Properties of crystals of three elements: bulk modulus, Young's modulus and volume per atom

Listed here are 9 crystals of three elements with their bulk modulus, Young's modulus and volume per atom. The values were calculated with MACE-MPA-0, using MACE 0.3.16.

| crystal | structure | bulk modulus (GPa) | Young's modulus (GPa) | volume per atom (Å³) |
|---|---|---|---|---|
| Y2ScSb3 | Immm | 60 | 91 | 28.549 |
| YNiBi | half-Heusler | 98 | 131 | 22.915 |
| Nb6InSi | Pm-3 | 144 | 184 | 17.873 |
| ScNbGa2 | Pmmm | 114 | 146 | 17.321 |
| LaHO | Fddd | 81 | 84 | 17.197 |
| TiAl10W | P312 | 129 | 172 | 15.414 |
| ZrCdO3 | R3c | 159 | 158 | 13.522 |
| TaNbCo6 | P4/mmm | 238 | 294 | 12.180 |
| MnFe4Co3 | Cmmm | 179 | 233 | 11.595 |

In this table the largest volume per atom belongs to Y2ScSb3 (28.549 Å³) and the smallest to MnFe4Co3 (11.595 Å³). A larger volume per atom generally goes with a lower bulk modulus in this table, with some exceptions. Compared with LaHO, Nb6InSi has the larger volume per atom (17.873 Å³ against 17.197 Å³) and yet the higher bulk modulus (144 GPa against 81 GPa).